**Distance to the site's neighbours and change in volume per atom across point defects in crystals that contain tantalum**

This entry covers 9 point defects in crystals that contain tantalum. Their distance to the site's neighbours and change in volume per atom come from PET-OMat-S calculations run in UPET.

```
crystal    crystal structure                      defect  mean distance to neighbours (Å)  change in volume (%)
ScTaC2                  R-3m  Ti-doped, cell of 28 atoms                           2.2219                -0.415
Ta7Nb                  Im-3m  Ti-doped, cell of 32 atoms                           2.8729                -0.200
YTaO4                   C2/c                    12.5% Mo                           1.9012                -0.110
Hf2TaWC3                 R3m  Zr-doped, cell of 28 atoms                           2.2946                 1.107
TaNO                    C2/m  Pb-doped, cell of 48 atoms                           2.2686                 1.473
TaNbP2                    Cm  Te-doped, cell of 36 atoms                           2.6888                 1.706
Ta2NbN3                  P-6  Bi-doped, cell of 36 atoms                           2.2846                 1.845
TaVO5                   Pnma  Sn-doped, cell of 28 atoms                           1.9232                 2.414
Ta2Nb2CN3                 Cm                      25% Bi                           2.4334                 5.820
```

No clear link between the change in volume per atom and the distance to the site's neighbours shows up in these results.